We calculated the density, elastic constant C44, linear thermal expansion coefficient at 300 K and elastic constant C11 of 10 crystals of space group Fd-3m with PET-OMAD-S in UPET 0.3.1. The results are collected in the table.

```
crystal,density (g/cm³),C44 (GPa),linear thermal expansion at 300 K (×10⁻⁶/K),C11 (GPa)
LiGa,4.369,43,31,62
LiZn,4.329,48,27,63
LiCd,5.515,36,27,49
LiAl,1.787,51,22,69
ZrS2,3.810,35,8,69
HfS2,6.076,36,7,73
TaW,18.340,70,6,319
VW,13.544,60,6,327
NbW,13.923,62,6,317
SnS2,4.418,37,1,69
```

- Among these crystals, the linear thermal expansion coefficient at 300 K is largest for LiGa, at 31 ×10⁻⁶/K, and smallest for SnS2, at 1 ×10⁻⁶/K.
- As a tendency, the elastic constant C11 is lower for the crystals with a larger linear thermal expansion coefficient at 300 K.
- The tendency fails for HfS2 and SnS2. Although HfS2 has the larger linear thermal expansion coefficient at 300 K, 7 ×10⁻⁶/K against 1 ×10⁻⁶/K, its elastic constant C11 of 73 GPa is higher than the 69 GPa of SnS2.
- Crystals that contain lithium, 4 in this table, reach a mean linear thermal expansion coefficient at 300 K of 27 ×10⁻⁶/K. The remaining crystals have a mean of 6 ×10⁻⁶/K.